## Films with (010) faces, calculated minimum direct gap, ionisation energy and electron affinity

For 10 films with (010) faces, the minimum direct gap, ionisation energy and electron affinity given below were calculated with PBE, using CP2K 2026.2. These calculations used structures relaxed in advance with r2SCAN.

| crystal | crystal structure | film | minimum direct gap (eV) | ionisation energy (eV) | electron affinity (eV) |
|---|---|---|---|---|---|
| La3LuO6(010) | Cm | 3.8 Å | 2.9 | 4.09 | 1.351 |
| ZrO2(010) | P2_1/c | 5.2 Å | 2.2 | 3.84 | 1.607 |
| ScInN2(010) | Pmmn | 6.9 Å | 1.8 | 4.09 | 2.820 |
| LuScAlN3(010) | Imm2 | 9.0 Å | 0.6 | 3.50 | 2.887 |
| Al4GaAs5(010) | Cm | 4.0 Å | 2.1 | 5.68 | 3.735 |
| YGaIn2N4(010) | Cm | 5.4 Å | 0.6 | 4.41 | 3.861 |
| GaAlAs2(010) | Cm | 10.0 Å | 1.6 | 5.31 | 3.879 |
| NbAlO4(010) | Pbcn | 16.9 Å | 2.7 | 6.77 | 4.127 |
| NbVO5(010) | Cm | 9.2 Å | 1.8 | 6.82 | 5.127 |
| ZrGeO4(010) | Cmmm | 10.0 Å | 0.6 | 6.97 | 6.325 |

The largest and smallest values of the electron affinity are those of ZrGeO4(010) (6.325 eV) and La3LuO6(010) (1.351 eV). A larger electron affinity tends to accompany a higher ionisation energy, though not in every case. LuScAlN3(010) departs from this tendency: its electron affinity is larger than that of La3LuO6(010) (2.887 eV against 1.351 eV), yet its ionisation energy is lower (3.50 eV against 4.09 eV).